The following table gives calculated values of maximum atomic spin moment and gap between filled and empty levels for 6 point defects in crystals that contain bismuth. All values were obtained with PBEsol in GPAW 26.7.0. Relaxation of the crystal structures was carried out in advance with PBE.

| crystal | crystal structure | defect | max. spin moment of an atom (μB) | gap between filled and empty levels (eV) |
|---|---|---|---|---|
| BiFeO3 | R3c | Si-doped, cell of 30 atoms | 3.72 | 0.03 |
| AlFe2BiO6 | R3 | Pb-doped, cell of 40 atoms | 3.64 | 0.10 |
| BiSbSe3 | – | 25% Mn, sheet | 3.58 | 0.00 |
| LiBiO3 | R-3c | 16.7% N | 0.35 | 0.44 |
| Li2NbBiO6 | R-3 | 16.7% P | 0.27 | 0.39 |
| TiWBi2O8 | C2 | 12.5% N | 0.27 | 0.53 |

The gap between filled and empty levels ranges from 0.00 eV for BiSbSe3 with 25% Mn to 0.53 eV for TiWBi2O8 with 12.5% N. The table shows a broad inverse tendency: where the maximum atomic spin moment is larger, the gap between filled and empty levels is usually smaller. One departure concerns Si-doped BiFeO3 and BiSbSe3 with 25% Mn. With a maximum atomic spin moment of 3.72 μB, Si-doped BiFeO3 exceeds BiSbSe3 with 25% Mn (3.58 μB), while its gap between filled and empty levels, at 0.03 eV, is larger than that of BiSbSe3 with 25% Mn, at 0.00 eV.